For 6 crystals of space group I4/mmm, the lattice parameter a, Poisson's ratio and elastic constant C13 were computed at the AM05 level with SIESTA. The results are collected in the table.

| crystal | a (Å) | Poisson's ratio | C13 (GPa) |
|---|---|---|---|
| CaCu2S2 | 3.640 | 0.3903 | 53 |
| Cu2PbS2 | 3.710 | 0.3430 | 59 |
| SrCu2S2 | 3.757 | 0.3179 | 52 |
| Li2GeN2 | 3.815 | 0.3834 | 33 |
| BaCu2S2 | 3.873 | 0.2847 | 50 |
| Sn5Te4S | 4.416 | 0.2573 | 8 |

Among the crystals listed, CaCu2S2 has the highest Poisson's ratio, at 0.3903, and Sn5Te4S the lowest, at 0.2573. Crystals with a larger lattice parameter a tend to have a lower Poisson's ratio.

Against this trend, the Poisson's ratio of Li2GeN2 (0.3834) is higher than that of Cu2PbS2 (0.3430), even though the lattice parameter a of Li2GeN2 (3.815 Å) is larger than that of Cu2PbS2 (3.710 Å). A steady fall of the Poisson's ratio is observed down the group in the series CaCu2S2 0.3903, SrCu2S2 0.3179, BaCu2S2 0.2847, in which only one element is changed.